**Calculated change in volume per atom and substitution energy for point defects in crystals that contain zinc**

We consider 8 point defects in crystals that contain zinc. Their change in volume per atom and substitution energy were computed in VASP at the rev-vdW-DF2 level and are listed below.

\begin{tabular}{lrrrr}
\hline
crystal & crystal structure & defect & change in volume (\%) & substitution energy (eV) \\
\hline
ZnPb2O3 & P4mm & Al-doped, cell of 24 atoms & -0.965 & -1.750 \\
ZnCdHgS3 & C2 & Li-doped, cell of 24 atoms & -0.696 & -0.158 \\
ZnSnS2 & R-3m & As-doped, cell of 32 atoms & -3.164 & 1.458 \\
Zn3In2S6 & P3m1 & Cu-doped, cell of 33 atoms & -0.529 & 0.774 \\
ZnSnTeSe & P3m1 & Al-doped, cell of 32 atoms & -0.140 & -0.037 \\
ZnSnPb2O5 & P3m1 & Cl-doped, cell of 36 atoms & 6.214 & 1.867 \\
ZnPbS2 & R-3m & Bi-doped, −4.5\% biaxial strain in the (0001) plane, cell of 32 atoms & -0.746 & 0.981 \\
MgZnCl4 & P-4m2 & Li-doped, cell of 24 atoms & -1.391 & 2.857 \\
\hline
\end{tabular}

No clear connection between the change in volume per atom and the substitution energy can be seen here. Of the crystals listed, 3 contain lead. Their mean change in volume per atom is 1.501 %. The mean for the remainder is -1.184 %. The change in volume per atom spans a range from -3.164 % for As-doped ZnSnS2 to 6.214 % for Cl-doped ZnSnPb2O5. We treat neutral defects only. The energies assume that atoms are exchanged with the pure elements.